Calculated density and volume per atom for crystals that contain copper

For 11 crystals that contain copper, density and volume per atom were computed at the MACE-MPA-0 level with MACE 0.3.16, as listed below. The mean atomic mass is derived from the composition alone, not from the calculations.

\begin{tabular}{lrrr}
\hline
crystal & mean atomic mass (u) & density (g/cm³) & volume per atom (Å³) \\
\hline
CuAu2Sn (Heusler) & 144.0 & 13.133 & 18.21 \\
Ta2Al3Cu (R-3m) & 84.4 & 9.338 & 15.01 \\
LaGa3Cu (I4mm) & 82.3 & 6.977 & 19.59 \\
LaCuPO (P4/nmm) & 62.4 & 6.223 & 16.64 \\
NiCu2 (C2/m) & 61.9 & 8.860 & 11.61 \\
TiAlCu6 (Pmm2) & 57.0 & 7.436 & 12.73 \\
Cu8SO3 (P-42m) & 49.0 & 5.596 & 14.55 \\
BaCu2B2O6 (I4/mcm) & 34.7 & 3.892 & 14.82 \\
Mg2ZnCuO4 (P4mm) & 30.2 & 5.103 & 9.82 \\
LiCuO2 (R-3m) & 25.6 & 4.768 & 8.92 \\
MgAl4CuO8 (F-43m) & 23.1 & 3.936 & 9.76 \\
\hline
\end{tabular}

The volume per atom is largest for LaGa3Cu at 19.59 Å³ and smallest for LiCuO2 at 8.92 Å³. Where the mean atomic mass is higher, the volume per atom is usually larger too.

The trend breaks for NiCu2 and BaCu2B2O6. Although the mean atomic mass of NiCu2 is higher, at 61.9 u against 34.7 u, its volume per atom of 11.61 Å³ is smaller than the 14.82 Å³ of BaCu2B2O6. The mean atomic mass barely differs between LaCuPO (62.4 u) and NiCu2 (61.9 u). The volume per atom does: 16.64 Å³ against 11.61 Å³.